The table below lists the Young's modulus, bulk modulus and formation energy of 13 crystals that contain arsenic, as calculated with SevenNet-0+D3(BJ) in SevenNet 0.13.0.

```
crystal      structure  Young's modulus (GPa)  bulk modulus (GPa)  formation energy (eV/atom)
Sc2AsPO8         I-4m2                    176                 155                       -2.67
Lu2AsPO8         I-4m2                    166                 151                       -2.83
Li6LaYAs4         P2/m                     86                  67                       -1.07
AlGa4InAs6          Cm                     66                  63                       -0.31
ZnAlGaSiAs4        I-4                     65                  67                       -0.26
Al6Sb3AsP2        P31m                     60                  67                       -0.26
In3As2P          I-4m2                     58                  56                       -0.17
In5As4P            R3m                     55                  54                       -0.17
AlGaSbAs            Cm                     53                  57                       -0.24
GaInAs2            R3m                     50                  55                       -0.22
AlHgAsSe           R3m                     50                  58                       -0.32
In5Sb4As          Imm2                     32                  43                       -0.06
BaInAs            P3m1                     23                  35                       -0.73
```

- Of the crystals listed, In5Sb4As has the highest formation energy, -0.06 eV/atom, and Lu2AsPO8 has the lowest formation energy, -2.83 eV/atom.
- When the crystals are compared in pairs, the one with the higher bulk modulus usually has the lower formation energy.
- A counterexample is AlGaSbAs, whose bulk modulus (57 GPa) is higher than that of BaInAs (35 GPa) but whose formation energy (-0.24 eV/atom) is higher than the value for BaInAs (-0.73 eV/atom).
- A further exception is found for ZnAlGaSiAs4 and AlHgAsSe: ZnAlGaSiAs4 has the higher bulk modulus (67 GPa against 58 GPa), yet its formation energy is higher than that of AlHgAsSe (-0.26 eV/atom against -0.32 eV/atom).
- Separating the 5 crystals that contain phosphorus from the others gives mean formation energies of -1.22 eV/atom and -0.40 eV/atom, respectively.

No statement on the synthesis of these crystals is implied by the calculations, and a number of them are hypothetical.